All the values in the table below come from calculations, not measurements: PBEsol in VASP 6.6.1 was used to work out the volume per atom and band gap of 15 crystals of space group I-4 that contain arsenic.

| crystal | volume per atom (Å³) | band gap (eV) |
|---|---|---|
| In4SbAs2P | 29.0 | 0.000 |
| ZnCdPb2As4 | 27.9 | 0.000 |
| MgIn2SnAs4 | 27.9 | 0.000 |
| ZnCdSnPbAs4 | 27.2 | 0.000 |
| MgHgGePbAs4 | 27.1 | 0.000 |
| InAsS4 | 25.1 | 1.685 |
| MgHgGe2As4 | 24.9 | 0.000 |
| ZnBePb2As4 | 24.6 | 0.000 |
| Ca2TiGeAs4 | 24.4 | 0.000 |
| GaAsS4 | 23.2 | 1.515 |
| MgZnSi2As4 | 22.4 | 1.075 |
| TlAsO4 | 18.0 | 1.668 |
| Al4As3PO16 | 16.3 | 4.423 |
| Al2AsPO8 | 16.1 | 4.624 |
| Ag2AsPN4 | 11.8 | 1.121 |

The band gap and the volume per atom tend to move in opposite directions in this table, although not without exception. Not every pair follows this. The volume per atom of InAsS4 (25.1 Å³) is larger than that of MgZnSi2As4 (22.4 Å³), even though InAsS4 has a larger band gap, 1.685 eV against 1.075 eV.

Measured band gaps are usually larger than those calculated with PBEsol.